The table lists the Debye temperature and maximum zone-centre phonon frequency without LO shift of 11 crystals that contain ruthenium. We calculate all values with PBEsol in the unnamed plane-wave code.

```
crystal	structure	elastic Debye temperature (K)	max. phonon at Γ, no LO shift (cm⁻¹)
Al3AuRu2	P4/mmm	444	419.1
AlCuIrRu	P3m1	424	351.5
CoNiRu2	Pmmm	536	248.2
CuAgIrRu	P3m1	352	259.1
HfRu2Ge	P4/mmm	336	236.6
NbRuSi	half-Heusler	359	267.7
Ti5Ru4W	P4/mmm	458	366.4
RuWGe2	Heusler	270	211.0
Al6Ni3PtRu2	P4/mmm	473	400.2
Al3NiIrRu	P3m1	440	352.0
Al5Co4Ru	P4/mmm	628	420.0
```

- Crystals with a higher Debye temperature tend to have a higher maximum zone-centre phonon frequency without LO shift as well.
- Compared with Al3NiIrRu, CoNiRu2 goes against the trend. It has a higher Debye temperature, 536 K instead of 440 K, and still its maximum zone-centre phonon frequency without LO shift of 248.2 cm⁻¹ is lower than the 352.0 cm⁻¹ of Al3NiIrRu.
- The highest Debye temperature we find is that of Al5Co4Ru, 628 K, and the lowest Debye temperature is that of RuWGe2, 270 K.
- If we split the table, the 5 crystals that contain aluminium reach a mean Debye temperature of 482 K, and the rest reach 385 K.